# Calculated volume per atom and density for crystals that contain strontium

Calculations with PET-OMAD-S in UPET were carried out for 8 crystals that contain strontium, and the resulting volume per atom and density are collected in the table. Unlike the other columns, the mean atomic mass is taken from the formula rather than from the calculations.

```
crystal        structure  volume per atom (Å³)  mean atomic mass (u)  density (g/cm³)
SrBi2O6            P-31m                  15.9                  66.8              7.0
SrGaSb                R3                  29.9                  93.0              5.2
SrPbCl4             R-3m                  27.6                  72.8              4.4
SrCaW2O6          P4/mmm                  12.4                  59.1              7.9
Sr2Cl2O             Cmmm                  23.2                  52.4              3.8
Sr3Zn6Sb3AsP2       P31m                  23.4                  77.2              5.5
Sr3P4               Fdd2                  25.0                  55.3              3.7
SrW2O6             P-31m                  14.0                  61.3              7.3
```

Of all entries, SrGaSb has the largest volume per atom, at 29.9 Å³, while SrCaW2O6 has the smallest volume per atom, at 12.4 Å³. Density and volume per atom run roughly against each other: the crystals with a higher density mostly have a smaller volume per atom. A counterexample is given by SrGaSb and Sr2Cl2O. Although SrGaSb has the higher density (5.2 g/cm³ against 3.8 g/cm³), a larger volume per atom is obtained for it (29.9 Å³ against 23.2 Å³). SrGaSb is the denser of the two even though its volume per atom is larger. This is explained by its heavier atoms: the mean atomic mass is 93.0 u for SrGaSb against 52.4 u for Sr2Cl2O. Since density is mean atomic mass divided by volume per atom, the heavier atoms more than make up for the extra volume. Of the crystals listed, 4 contain oxygen. Their mean volume per atom is 16.4 Å³, against 26.5 Å³ for the remainder.